For 6 crystals that contain niobium, the table gives the Debye temperature, Young's modulus and bulk modulus as calculated in UPET at the PET-OMat-S level. The mean atomic mass is not a calculated result. It follows directly from the formula.

```
crystal	elastic Debye temperature (K)	Young's modulus (GPa)	bulk modulus (GPa)	mean atomic mass (u)
TaNbGe2BiSb (Imm2)	313	172.1	118.5	125
NbVAsP (Imm2)	487	225.4	156.1	62
Ta3NbC2 (P3m1)	396	277.8	226.5	110
Zr2NbCN2 (P3m1)	632	350.5	244.2	53
ZrNb3N4 (R-3m)	506	242.4	264.9	53
Ta4Nb2N3 (Cm)	415	300.7	270.8	106
```

Compared pair by pair, the crystal whose Young's modulus is higher usually has the higher bulk modulus too. Ta3NbC2 and ZrNb3N4 go against this tendency. Ta3NbC2 has the higher Young's modulus (277.8 GPa against 242.4 GPa), yet its bulk modulus is lower: 226.5 GPa against 264.9 GPa. For the 3 entries that contain nitrogen, the mean bulk modulus comes to 260.0 GPa. The other entries average 167.0 GPa. Ta4Nb2N3 has the highest bulk modulus in the table, 270.8 GPa, and TaNbGe2BiSb has the lowest bulk modulus, 118.5 GPa.